**Crystals of space group I4/mmm: maximum zone-centre phonon frequency without LO shift, mean nearest-neighbour distance and density**

The table lists maximum zone-centre phonon frequency without LO shift, mean nearest-neighbour distance and density for 9 crystals of space group I4/mmm. All values are calculated with PET-OMat-S in UPET.

\begin{tabular}{lrrr}
\hline
crystal & max. phonon at Γ, no LO shift (cm⁻¹) & mean nearest-neighbour distance (Å) & density (g/cm³) \\
\hline
ZrAu2 & 170.52 & 2.936 & 14.101 \\
TiTaAl2 & 305.70 & 2.836 & 7.154 \\
PrNi2Sb2 & 220.54 & 2.689 & 8.122 \\
Ru6W & 212.55 & 2.681 & 13.231 \\
BeCu2S2 & 297.23 & 2.487 & 4.580 \\
YSc2InN4 & 522.78 & 2.320 & 5.676 \\
Ga2AgS4 & 401.90 & 2.276 & 3.989 \\
Rb3CoF6 & 724.23 & 2.137 & 3.674 \\
Y2Ga3N5 & 744.74 & 2.052 & 6.217 \\
\hline
\end{tabular}

Maximum zone-centre phonon frequency without LO shift is highest for Y2Ga3N5 (744.74 cm⁻¹) and lowest for ZrAu2 (170.52 cm⁻¹). Mostly, a crystal with a higher maximum zone-centre phonon frequency without LO shift has a smaller mean nearest-neighbour distance. An exception is TiTaAl2: its maximum zone-centre phonon frequency without LO shift is higher than that of Ru6W (305.70 cm⁻¹ against 212.55 cm⁻¹), yet its mean nearest-neighbour distance is larger (2.836 Å against 2.681 Å).